Calculations with PET-OMAD-S, performed in UPET 0.3.1, provide the mean nearest-neighbour distance and transverse speed of sound of 12 crystals that contain copper, which are shown in the table.

```
crystal	structure	mean nearest-neighbour distance (Å)	transverse speed of sound (km/s)
CuAuSn	I4/mmm	2.666	1.588
Al3Cu4	C2/m	2.533	2.766
Cu2AgRu	P3m1	2.569	2.222
Zn3Cu7Au2	P321	2.585	1.800
Y2CuIr	P4/mmm	2.942	2.094
Cu5AuSn4Bi2	Cm	2.627	1.735
Cu3Se2	P4mm	2.425	1.794
LaCu2Si2	Fmmm	2.548	3.135
HfCu2HgSeS3	Cm	2.338	1.420
Mg4Cu4Sn3Sb	P-43m	2.662	2.515
InCuTe2	I-42d	2.625	1.734
CuPd3	Cu3Au type	2.693	2.049
```

The mean nearest-neighbour distance ranges from 2.338 Å for HfCu2HgSeS3 to 2.942 Å for Y2CuIr. The mean nearest-neighbour distance does not follow the transverse speed of sound in any evident way here.